## Calculated band gap and electronic permittivity of crystals that contain oxygen

The following entries cover 6 crystals that contain oxygen. Their band gap and electronic permittivity are calculated values, obtained with LDA in VASP. Structural relaxation had been carried out earlier with r2SCAN. Mean atomic masses are derived from the formulae, not from the calculations.

```
crystal	structure	band gap (eV)	mean atomic mass (u)	electronic relative permittivity
Si2SnO6	C2	3.316	30	2.8
LiLaO2	P6_3/mmc	3.057	44	3.6
SnO2	P3_221	1.745	50	3.8
ScInW2O8	P-3m1	3.283	55	3.6
Ba2TaAlO6	Fm-3m	3.562	58	4.7
HfSnO4	Pnc2	2.995	60	4.5
```

The band gap is largest for Ba2TaAlO6 and smallest for SnO2, the two values being 3.562 eV and 1.745 eV. No consistent connection between the mean atomic mass and the band gap can be seen among these crystals. Splitting the table gives a mean band gap of 2.685 eV for the 3 crystals that contain tin and of 3.301 eV for all others.